Table of density, heat capacity at 300 K and transverse speed of sound for crystals of space group P3m1 that contain copper

For 6 crystals of space group P3m1 that contain copper, I calculated the density, heat capacity at 300 K and transverse speed of sound with PBEsol in VASP. The results are in the table below.

```
crystal  density (g/cm³)  isobaric heat capacity at 300 K (J/(K·mol of atoms))  transverse speed of sound (km/s)
Al3CoCu            4.882                                                  22.5                               4.3
ScCuS2             4.081                                                  22.9                               3.2
LuCuS2             6.691                                                  23.4                               2.4
TiAlCu             5.309                                                  23.7                               3.0
AlNiCu             6.848                                                  23.7                               2.9
AlCuAg             7.549                                                  24.6                               2.3
```

Crystals with a higher heat capacity at 300 K tend, on the whole, to have a higher density as well. For ScCuS2 and Al3CoCu the tendency is reversed. The heat capacity at 300 K is 22.9 J/(K·mol of atoms) for ScCuS2 and 22.5 J/(K·mol of atoms) for Al3CoCu, while the density is 4.081 g/cm³ and 4.882 g/cm³, so that the density of ScCuS2 is lower despite its higher heat capacity at 300 K. In the table, AlCuAg has the highest heat capacity at 300 K and Al3CoCu the lowest heat capacity at 300 K, with values of 24.6 J/(K·mol of atoms) and 22.5 J/(K·mol of atoms) respectively.